Maximum zone-centre phonon frequency without LO shift and Young's modulus across crystals of space group I-4

This table gives calculated maximum zone-centre phonon frequency without LO shift and Young's modulus for 11 crystals of space group I-4. The calculations used r2SCAN and were run in the unnamed code.

```
crystal     max. phonon at Γ, no LO shift (cm⁻¹)  Young's modulus (GPa)
MnGaInTe4                                 204.87                     40
In5AsP4                                   337.52                     85
ZnAg2SnS4                                 339.60                     47
Li2CdSiSe4                                411.03                     41
AuPS4                                     521.39                     34
Ga2CdO4                                   744.12                     75
BeTeO4                                    845.28                     45
BeSeO4                                    906.13                     68
ScSbO4                                    915.98                     13
ScAsO4                                    973.73                     15
BPO4                                     1127.74                    147
```

The Young's modulus does not follow the maximum zone-centre phonon frequency without LO shift in any clear way. The mean Young's modulus is 89 GPa among the 3 crystals that contain phosphorus and 43 GPa among the others.

BeSeO4 and ScSbO4 have nearly the same maximum zone-centre phonon frequency without LO shift (906.13 cm⁻¹ and 915.98 cm⁻¹) but clearly different Young's modulus (68 GPa and 13 GPa). The Young's modulus is highest for BPO4 (147 GPa) and lowest for ScSbO4 (13 GPa).